# Calculated density and lattice parameter a of crystals with the fluorite structure

The following table contains 6 crystals with the fluorite structure. For each, the density and lattice parameter a were computed with optB86b-vdW in VASP.

```
crystal,density (g/cm³),a (Å)
PtSn2,10.4,6.508
AuSb2,9.2,6.836
NiCu2,7.7,5.442
TcO2,7.6,4.837
CoSi2,5.0,5.345
NiSi2,4.8,5.429
```

The largest lattice parameter a in the table belongs to AuSb2 (6.836 Å), the smallest to TcO2 (4.837 Å). As a rule, the crystals whose lattice parameter a is larger are also those whose density is higher. The tendency is not without exceptions.

One departure from the trend concerns NiSi2 and TcO2. With a lattice parameter a of 5.429 Å, NiSi2 lies above TcO2 at 4.837 Å, but its density, 4.8 g/cm³, is lower than that of TcO2, 7.6 g/cm³. Although the lattice parameter a is almost identical for NiCu2 (5.442 Å) and NiSi2 (5.429 Å), the density is 7.7 g/cm³ for the former and 4.8 g/cm³ for the latter.